### Crystals that contain nitrogen, calculated minimum direct gaps

The table lists the minimum direct gaps of 9 crystals that contain nitrogen, calculated with G0W0@PBEsol in VASP 6.6.1. All calculations use structures relaxed earlier with PBE. No calculation lies behind the mean atomic mass. The formula fixes it.

```
crystal      structure  mean atomic mass (u)  minimum direct gap (eV)
GaAl3N4          P-43m                  25.8                    4.774
Al4P3N           P-43m                  26.9                    1.466
AlGaBN3           P3m1                  24.9                    4.575
Al3BN4            Pmm2                  18.5                    4.343
AlIn2N3          P-3m1                  49.8                    1.591
AlN        zinc blende                  20.5                    5.597
Al2GaInN4        P-42m                  36.8                    2.685
BaZnNF          P4/nmm                  58.9                    2.398
Y2ScInN4         I-4m2                  49.2                    1.667
```

The largest minimum direct gap in the table belongs to AlN (5.597 eV), the smallest to Al4P3N (1.466 eV). Crystals with a higher mean atomic mass mostly have a smaller minimum direct gap. BaZnNF goes against this: its mean atomic mass is higher than that of Al4P3N (58.9 u against 26.9 u), yet its minimum direct gap is larger (2.398 eV against 1.466 eV). Mean minimum direct gap: 1.981 eV for the 3 crystals that contain indium, 3.859 eV for the rest. Some of these crystals exist only on paper. Calculations of this kind cannot tell which ones can be made.